Crystals of space group P3m1: density, formation energy, elastic constant C12 and maximum zone-centre phonon frequency without LO shift

This table collects density, formation energy, elastic constant C12 and maximum zone-centre phonon frequency without LO shift for 7 crystals of space group P3m1, each calculated with MACE-MPA-0 in MACE.

| crystal | density (g/cm³) | formation energy (eV/atom) | C12 (GPa) | max. phonon at Γ, no LO shift (cm⁻¹) |
|---|---|---|---|---|
| Co3Ni4Sn4 | 9.174 | -0.05 | 128 | 260 |
| Zn3HgSe2S2 | 5.435 | -0.59 | 44 | 301 |
| Al2CoNi | 5.502 | -0.14 | 105 | 351 |
| NbRuCN | 8.262 | -0.13 | 94 | 382 |
| Al3Ga3As4N2 | 4.512 | -0.32 | 58 | 602 |
| YGaAs2 | 4.460 | -0.57 | 29 | 225 |
| CdCu3O4 | 5.954 | -0.66 | 106 | 480 |

Crystals with a higher elastic constant C12 mostly have a higher density as well. Al2CoNi and NbRuCN go against this: Al2CoNi has the higher elastic constant C12 of the two (105 GPa against 94 GPa), yet its density is lower, 5.502 g/cm³ against 8.262 g/cm³. The elastic constant C12 is highest for Co3Ni4Sn4 and lowest for YGaAs2, at 128 GPa and 29 GPa respectively.